Calculated distance to the site's neighbours and change in volume per atom of point defects in crystals that contain tantalum

The table below lists the distance to the site's neighbours and change in volume per atom of 14 point defects in crystals that contain tantalum, as calculated with PBE in the unnamed code.

\begin{tabular}{lrrrr}
\hline
crystal & crystal structure & defect & mean distance to neighbours (Å) & change in volume (\%) \\
\hline
TaAl5 & P6\_322 & 10\% Hg & 2.94 & 4.68 \\
TaNbAsP & Imm2 & Sb-doped, cell of 36 atoms & 2.71 & 1.21 \\
TaRuSb & half-Heusler & Ir-doped, cell of 24 atoms & 2.70 & 0.34 \\
TaCo2Ir & P4/mmm & Ag-doped, cell of 32 atoms & 2.69 & 0.48 \\
TaWO4 & Cmmm & 12.5\% Br & 2.68 & 19.12 \\
TaW3Si7Ge & Cm & 16.7\% Ti & 2.65 & 0.47 \\
Ta4As3P & C2 & 25\% Ge & 2.65 & 0.71 \\
TaNbCN & Pmm2 & Ge-doped, cell of 32 atoms & 2.44 & 3.84 \\
TaNbC & C2/m & P-doped, +1.5\% biaxial strain in the (11-20) plane, cell of 24 atoms & 2.34 & 1.65 \\
TaMoC2 & P-6m2 & N-doped, cell of 48 atoms & 2.24 & -0.22 \\
TaN & WC type & C-doped, cell of 36 atoms & 2.23 & 0.33 \\
TaNbN2 & Imm2 & C-doped, cell of 32 atoms & 2.23 & 0.26 \\
TaVC2 & P4/mmm & W-doped, cell of 32 atoms & 2.16 & -0.60 \\
Ta2NbN3 & P-6 & C-doped, cell of 36 atoms & 2.15 & 0.26 \\
\hline
\end{tabular}

The distance to the site's neighbours ranges from 2.15 Å for C-doped Ta2NbN3 to 2.94 Å for TaAl5 with 10% Hg. Crystals with a larger distance to the site's neighbours are generally found to have a larger change in volume per atom as well, although the trend is not followed in every case. The trend does not hold for Ir-doped TaRuSb and Ge-doped TaNbCN: although Ir-doped TaRuSb has the larger distance to the site's neighbours of the two (2.70 Å against 2.44 Å), its change in volume per atom of 0.34 % is smaller than the 3.84 % of Ge-doped TaNbCN. If TaWO4 with 12.5% Br is compared with TaW3Si7Ge with 16.7% Ti, the values of distance to the site's neighbours, 2.68 Å and 2.65 Å, are seen to be close, while those of change in volume per atom, 19.12 % and 0.47 %, are not. The table may be divided into the 4 crystals that contain nitrogen and the others. The mean distance to the site's neighbours is 2.26 Å in the first group and 2.58 Å in the second.